Calculated shear modulus and density of crystals that contain sulfur

This table covers 14 crystals that contain sulfur. Its columns give the shear modulus and density, computed with rev-vdW-DF2 using VASP. The mean atomic mass is not a calculated result. It follows directly from the formula.

```
crystal,mean atomic mass (u),shear modulus (GPa),density (g/cm³)
TiPtSe2S2 (Cm),78,22.93,6.377
CrMoS4 (P-6m2),46,38.96,4.508
SiTeS (Ima2),63,5.92,3.478
HgSnS2 (R3m),96,7.95,6.065
AlAuS2 (P4/mmm),72,39.63,6.836
Zr2Se3S (P-3m1),75,24.40,5.091
HS (P4_12_12),17,5.99,1.759
SO2 (Aea2),21,5.46,2.053
ZnSnS2 (R3m),62,15.10,4.143
Si4TeS7 (P1),39,6.86,2.486
SnSeS (P3m1),77,19.64,5.162
Zr2SeS3 (P-3m1),60,25.10,4.275
HfSeS (R3m),97,19.74,6.862
WSeS (Cm),98,37.21,8.441
```

The density and the shear modulus tend to move together. A higher density usually comes with a higher shear modulus. There can be exceptions. HfSeS and CrMoS4 break the pattern. The density of HfSeS is higher: 6.862 g/cm³ against 4.508 g/cm³. But its shear modulus is lower: 19.74 GPa against 38.96 GPa. In the table, AlAuS2 has the highest shear modulus. That value is 39.63 GPa. At the other end sits SO2, with 5.46 GPa.